Calculated distance to the site's neighbours, substitution energy and change in volume per atom for hafnium-doped crystals

What follows are calculated distance to the site's neighbours, substitution energy and change in volume per atom for 9 hafnium-doped crystals. I did the calculations in UPET at the PET-MAD-S 1.6 level.

```
crystal    crystal structure                      defect  mean distance to neighbours (Å)  substitution energy (eV)  change in volume (%)
YB2                   P6/mmm  Hf-doped, cell of 24 atoms                           2.6324                     -1.06                 -2.91
SrTi2PbO6               I4mm  Hf-doped, cell of 30 atoms                           2.0323                     -0.76                  2.49
TaNbC2                 P-6m2  Hf-doped, cell of 32 atoms                           2.1972                     -0.57                  0.62
Ta2NbSiC2               I4mm  Hf-doped, cell of 30 atoms                           2.2231                     -0.29                  0.57
Sc5AlN6                 C2/m  Hf-doped, cell of 24 atoms                           2.1983                     -0.07                  0.53
ZrTaN2                 P-6m2  Hf-doped, cell of 36 atoms                           2.2644                      0.08                 -0.23
ScIr2            cubic Laves  Hf-doped, cell of 24 atoms                           3.0808                      0.27                 -0.02
ScInCu              P6_3/mmc  Hf-doped, cell of 36 atoms                           3.0245                      0.48                 -0.05
LiAg2Sn              Heusler  Hf-doped, cell of 32 atoms                           2.8089                      1.70                  0.43
```

There is a loose tendency for crystals with a larger distance to the site's neighbours to have a smaller change in volume per atom. An exception I noticed is Hf-doped ScIr2: its distance to the site's neighbours of 3.0808 Å is above the 2.6324 Å of Hf-doped YB2, but its change in volume per atom, -0.02 %, is larger than the -2.91 % I get for Hf-doped YB2. I get the largest distance to the site's neighbours for Hf-doped ScIr2 (3.0808 Å) and the smallest distance to the site's neighbours for Hf-doped SrTi2PbO6 (2.0323 Å). Among the 3 crystals that contain scandium, the mean distance to the site's neighbours is 2.7679 Å, compared with 2.3597 Å for the remaining ones. The defects are neutral, and their energies are for atoms exchanged with the pure elements.